This table gives 12 films that contain silicon and their mean nearest-neighbour distance and surface energy. All values come from PET-OMAD-S calculations run in UPET 0.3.1.

| crystal | crystal structure | film | mean nearest-neighbour distance (Å) | surface energy (J/m²) |
|---|---|---|---|---|
| SrSi2(11-20) | CdI2 type | 4.0 Å | 2.68 | 0.78 |
| TaSiAs(100) | P4/nmm | 5.2 Å | 2.58 | 2.13 |
| HfVSi(100) | P4/nmm | 7.2 Å | 2.55 | 2.62 |
| TiTaSi4(010) | Amm2 | 5.3 Å | 2.49 | 2.11 |
| SrPt2Si(11-20) | P6_222 | 7.2 Å | 2.48 | 1.45 |
| YCu2Si2(100) | I4/mmm | 5.9 Å | 2.44 | 1.68 |
| PdPtSi(10-10) | P-62m | 16.7 Å | 2.42 | 1.83 |
| CoNiSi4(101) | P4/mmm | 6.2 Å | 2.28 | 1.50 |
| Si4GeC(010) | Imm2 | 5.4 Å | 2.14 | 1.38 |
| SiPbC2(11-20) | R3m | 6.8 Å | 1.84 | 0.39 |
| MgGa2SiN4(100) | I-42m | 6.8 Å | 1.82 | 3.22 |
| GeSiC2(11-20) | R3m | 6.4 Å | 1.69 | 2.05 |

Among these crystals, the mean nearest-neighbour distance is largest for SrSi2(11-20) and smallest for GeSiC2(11-20). The values are 2.68 Å and 1.69 Å. In this table, the mean nearest-neighbour distance and the surface energy show no clear relation.